The table lists the Grüneisen parameter, elastic constant C33 and bulk modulus of 10 crystals that contain palladium, calculated with PBEsol in Quantum ESPRESSO.

```
crystal   structure  Grüneisen parameter at 300 K  C33 (GPa)  bulk modulus (GPa)
VPd          P4/mmm                         2.151      360.1                 223
HfPd2        I4/mmm                         2.182      283.3                 182
ZrPd2Si2     I4/mmm                         2.026      284.5                 177
BaPd5        P6/mmm                         1.866      227.6                 123
PdSb      NiAs type                         2.103      186.8                 121
PdTe      NiAs type                         2.210      171.9                 117
PdS        P4_2/mmc                         0.581      249.1                 116
LiPd        WC type                         1.437      137.2                  95
ZnPdF6          R-3                         0.718       91.1                  37
Cs2PdC2       P-3m1                         1.196      227.9                  33
```

The elastic constant C33 is highest for VPd (360.1 GPa) and lowest for ZnPdF6 (91.1 GPa). Crystals with a higher bulk modulus mostly have a higher elastic constant C33 as well. Counterexample: PdTe and Cs2PdC2. Bulk modulus: 117 GPa and 33 GPa. Elastic constant C33: 171.9 GPa and 227.9 GPa. So PdTe has the higher bulk modulus and yet the lower elastic constant C33.